Calculations with PBE in VASP give the minimum optical phonon frequency and shear modulus of the 11 crystals of space group Cmmm listed below.

```
crystal   min. optical phonon at Γ (cm⁻¹)  shear modulus (GPa)
HfWO4                                −127                 82.6
RhIrO4                                158                 99.7
TaAlO4                                 94                120.1
NbRuO4                               −157                 79.2
NbAlO4                                −98                115.7
BiVO4                                −424                 59.6
NbSi                                  −83                 75.9
Sr3CaSe4                               68                 28.1
MgZnF4                                 78                 41.0
VWO4                                  141                111.4
VAlO4                                −395                114.6
```

In this table, the shear modulus and the minimum optical phonon frequency show no clear relation. Read the negative frequencies in this table as imaginary ones. An imaginary phonon frequency signals that the structure is not stable in its present form.